**Computed mean nearest-neighbour distance, density and lattice parameter b across crystals of space group Pm that contain carbon**

We calculate mean nearest-neighbour distance, density and lattice parameter b for 10 crystals of space group Pm that contain carbon with LDA, using CP2K, and list them below.

| crystal | mean nearest-neighbour distance (Å) | density (g/cm³) | b (Å) |
|---|---|---|---|
| ScNi6C2S2 | 1.958 | 6.019 | 3.490 |
| Zr2CN | 2.278 | 7.210 | 3.199 |
| SiGe8Sn6C5 | 2.182 | 6.023 | 3.706 |
| ScNi6Te2C2 | 2.007 | 7.418 | 3.568 |
| Si7PbC8 | 1.880 | 4.792 | 3.118 |
| Si3Sn2C3 | 1.912 | 4.577 | 2.662 |
| Si3SnPbC3 | 1.984 | 6.263 | 3.185 |
| Si5Ge3C4 | 1.907 | 4.313 | 2.933 |
| Si5Ge8Sn6C | 2.394 | 5.199 | 4.024 |
| Si4Sn3C | 2.211 | 4.755 | 3.812 |

As a rule, where the lattice parameter b is larger, the mean nearest-neighbour distance is larger too. Compare SiGe8Sn6C5 with Zr2CN: the lattice parameter b of SiGe8Sn6C5 is larger at 3.706 Å (against 3.199 Å), but its mean nearest-neighbour distance of 2.182 Å is smaller than the 2.278 Å of Zr2CN.